### Calculated effective hole mass and effective electron mass of crystals that contain carbon

Below are calculated values of effective hole mass and effective electron mass for 8 crystals that contain carbon. The calculations used WC in SIESTA 5.4.2. All calculations start from structures that had been relaxed with PBE. The mean atomic mass is given for reference. It follows from the formula alone.

```
crystal   structure  hole mass (mₑ)  mean atomic mass (u)  electron mass (mₑ)
SiC             R3m           0.619                    20                0.35
TiSi4C5         R3m           0.788                    22                1.00
Si4GeC5         R3m           0.587                    25                0.37
TiSiC2         P3m1           1.637                    25                0.66
CaCdC2O6        R-3           2.086                    27                0.83
ZnCdC2O6        R-3           1.855                    30                0.68
Si2SnC3          Cm           0.444                    35                0.30
Si4PbC5         R3m           0.618                    38                0.37
```

Of all entries, TiSi4C5 shows the largest effective electron mass (1.00 mₑ). The smallest effective electron mass belongs to Si2SnC3 (0.30 mₑ). Crystals with a larger effective electron mass mostly have a larger effective hole mass as well. The tendency has exceptions. Compare TiSi4C5 with ZnCdC2O6. The effective electron mass of TiSi4C5 is larger, at 1.00 mₑ versus 0.68 mₑ. Its effective hole mass, at 0.788 mₑ versus 1.855 mₑ, is smaller all the same.